# Results for crystals of space group P4mm that contain oxygen: band gaps

The table gives band gaps of 10 crystals of space group P4mm that contain oxygen. These are calculated values, obtained with r2SCAN in GPAW 26.7.0. Geometry relaxation was done with a different method, PBEsol, before these calculations. Mean atomic mass comes from the chemical formula, not from the calculations.

```
crystal    mean atomic mass (u)  band gap (eV)
CaZrO3                       36          4.048
Sr2ZrTiO6                    41          2.436
TiSnO3                       43          1.165
CaTi2PbO6                    44          2.340
BaYFeCuO5                    47          0.000
Ba2ZrTiO6                    51          2.865
Sr2TiPbO6                    53          1.294
PbTiO3                       61          2.013
PbZrO3                       69          2.566
HfPbO3                       87          2.661
```

In this table the band gap and the mean atomic mass show no clear relation. For crystals that contain zirconium (4 of them), the average band gap is 2.979 eV. For the others it is 1.579 eV. The band gap ranges from 0.000 eV for BaYFeCuO5 to 4.048 eV for CaZrO3.